For 9 crystals that contain copper, we calculated the volume per atom and formation energy with PET-OMAD-S, using UPET. The results are collected in the following table. The mean atomic mass in the table is not a calculated result. It follows directly from the formula.

| crystal | mean atomic mass (u) | volume per atom (Å³) | formation energy (eV/atom) |
|---|---|---|---|
| AlCuS2 (I-42d) | 38.66 | 18.0 | -0.837 |
| SrCuPdGe2 (I-4m2) | 80.57 | 18.7 | -0.566 |
| LiIn2CuTe4 (I-4) | 101.32 | 30.9 | -0.394 |
| Cu2GeS3 (Cc) | 49.32 | 17.9 | -0.371 |
| AlCu3 (P2_1/m) | 54.41 | 12.2 | -0.110 |
| Al2Cu (I4_1/amd) | 39.17 | 14.7 | -0.101 |
| Cu4Au (R-3m) | 90.23 | 12.8 | 0.061 |
| CuIr (Pmmn) | 127.88 | 13.0 | 0.087 |
| CuMo (P4/nmm) | 79.75 | 13.6 | 0.227 |

Crystals with a larger volume per atom mostly have a lower formation energy. CuMo and AlCu3 go against this tendency. With a volume per atom of 13.6 Å³, CuMo is above AlCu3 (12.2 Å³), while the formation energy of CuMo, 0.227 eV/atom, is higher than that of AlCu3, -0.110 eV/atom. Likewise, LiIn2CuTe4 does not follow the tendency when set beside AlCuS2. Its volume per atom (30.9 Å³) is larger than that of AlCuS2 (18.0 Å³), while its formation energy (-0.394 eV/atom) is higher than that of AlCuS2 (-0.837 eV/atom). AlCuS2 has a volume per atom of 18.0 Å³ and Cu2GeS3 one of 17.9 Å³, nearly the same. The formation energy, however, comes out as -0.837 eV/atom for AlCuS2 and -0.371 eV/atom for Cu2GeS3.